Using VASP 6.6.1 with RPBE, we calculated the ionisation energy and minimum direct gap for 8 films that contain tin. The table shows what came out. Before these calculations, the structures were relaxed with a different method, PBEsol.

| crystal | crystal structure | film | ionisation energy (eV) | minimum direct gap (eV) |
|---|---|---|---|---|
| SnPb2Se3(11-20) | P-3m1 | 8.5 Å | 4.3 | 0.935 |
| Ge3Sn(11-20) | R3m | 8.3 Å, H-capped | 4.4 | 0.995 |
| SiGeSn2(11-20) | R3m | 8.6 Å, H-capped | 4.5 | 1.209 |
| SiGeSn(100) | Ima2 | 6.2 Å, H-capped | 4.6 | 1.283 |
| CdSnAs2(11-20) | R-3m | 4.0 Å | 5.0 | 1.471 |
| TiSnS4(110) | Imma | 7.5 Å | 6.0 | 0.676 |
| Cs2SnBr6(111) | Fm-3m | 18.7 Å | 6.2 | 1.618 |
| SnO2(001) | Pa-3 | 7.7 Å | 7.0 | 0.861 |

Sorting by minimum direct gap leaves the ionisation energy without a clear pattern. The 3 crystals that contain germanium have a mean ionisation energy of 4.5 eV, the others one of 5.7 eV.